The data set contains 6 crystals of two elements. For each, the transverse speed of sound and Young's modulus were calculated with LDA, using CP2K.

| crystal | structure | transverse speed of sound (km/s) | Young's modulus (GPa) |
|---|---|---|---|
| Ca2Si | antifluorite | 3.581 | 65.15 |
| NiTe2 | Pa-3 | 2.226 | 108.20 |
| Si7Ge | Pmm2 | 4.804 | 158.71 |
| NiO | R-3m | 3.200 | 206.34 |
| VSi2 | P6_222 | 5.816 | 384.38 |
| Si3N4 | Fd-3m | 8.091 | 625.59 |

Si3N4 shows the highest Young's modulus in the set, 625.59 GPa, while Ca2Si shows the lowest, 65.15 GPa. As a tendency, the Young's modulus is higher for crystals whose transverse speed of sound is higher. One case that departs from this is Ca2Si, whose transverse speed of sound of 3.581 km/s exceeds the 2.226 km/s of NiTe2, while its Young's modulus of 65.15 GPa is lower than the 108.20 GPa of NiTe2.